Crystals that contain germanium compared by density and volume per atom

Using GPAW, the density and volume per atom of 10 crystals that contain germanium were calculated with PBEsol. The results are set out in the table below. The mean atomic mass follows from the formula of each crystal and is not among the calculated results.

```
crystal           density (g/cm³)  mean atomic mass (u)  volume per atom (Å³)
RbGeI3 (R3m)                4.553                   108                39.304
ZrHf3Si3Ge (Pm)             9.499                    98                17.122
ZrGe (rock salt)            6.876                    82                19.784
BaAlGe (I4_1md)             4.808                    79                27.275
TiNbGe (P-62m)              7.343                    71                16.085
Ge4Sn3C3 (Cm)               6.072                    68                18.669
FeNiGe2 (P6/mmm)            7.796                    65                13.834
TiCoNi2Ge4 (Pm)             7.603                    64                14.052
LiFe6Ge4 (R-3m)             7.725                    58                12.360
Si8Ge7C (Amm2)              3.926                    47                19.696
```

The volume per atom ranges from 12.360 Å³ for LiFe6Ge4 to 39.304 Å³ for RbGeI3. As a rule, though not always, the crystals whose density is higher are those whose volume per atom is smaller. Not every pair fits, however. For ZrHf3Si3Ge and TiCoNi2Ge4 the density is 9.499 g/cm³ and 7.603 g/cm³, and the volume per atom is 17.122 Å³ and 14.052 Å³, so the higher density here goes with the larger volume per atom. Although the atoms of ZrHf3Si3Ge take up more room than those of TiCoNi2Ge4, ZrHf3Si3Ge has the higher density. The reason is its larger mean atomic mass, 98 u compared with 64 u, since density equals mean atomic mass over volume per atom. Another counter-example is provided by BaAlGe and Si8Ge7C. Of the two, BaAlGe has the higher density (4.808 g/cm³ against 3.926 g/cm³), but its volume per atom (27.275 Å³) is larger than that of Si8Ge7C (19.696 Å³). BaAlGe outweighs Si8Ge7C in density despite having more room per atom, because its mean atomic mass of 79 u exceeds that of Si8Ge7C, 47 u, and density is the ratio of mean atomic mass to volume per atom.